Below are 11 crystals of space group P-4m2. We calculated their density, volume per atom and band gap with r2SCAN+SOC, using the unnamed code.

| crystal | density (g/cm³) | volume per atom (Å³) | band gap (eV) |
|---|---|---|---|
| NbAl2W5 | 14.1 | 15.647 | 0.00 |
| Hf3SnO8 | 9.7 | 11.197 | 3.26 |
| In3AgAs2Se2 | 5.6 | 28.311 | 0.00 |
| ZrHf3O8 | 9.4 | 11.139 | 4.95 |
| YTaO4 | 8.1 | 11.387 | 2.87 |
| Th2AsPTe2 | 8.4 | 27.130 | 0.00 |
| Al3AgAs2Se2 | 4.3 | 23.792 | 1.60 |
| Ti2PdPtGe2 | 8.6 | 17.381 | 0.79 |
| Hf3TiO8 | 9.1 | 10.780 | 2.72 |
| Al2W5Mo | 14.5 | 15.329 | 0.00 |
| HgPbS2 | 6.5 | 30.355 | 0.68 |

Hf3TiO8 has the smallest volume per atom of all entries. HgPbS2 has the largest volume per atom. As a rule, a larger volume per atom comes with a smaller band gap. There may be exceptions. Compare Al3AgAs2Se2 (volume per atom 23.792 Å³, band gap 1.60 eV) with Al2W5Mo (volume per atom 15.329 Å³, band gap 0.00 eV). Al3AgAs2Se2 has the larger volume per atom, yet the larger band gap. Compare HgPbS2 with NbAl2W5 as well. The volume per atom is 30.355 Å³ for HgPbS2 and 15.647 Å³ for NbAl2W5. So HgPbS2 has the larger volume per atom. But the band gap of HgPbS2 (0.68 eV) is larger than that of NbAl2W5 (0.00 eV). This is a further exception. The mean volume per atom is 11.126 Å³ for the 4 crystals that contain oxygen. It is 22.564 Å³ for the remaining crystals.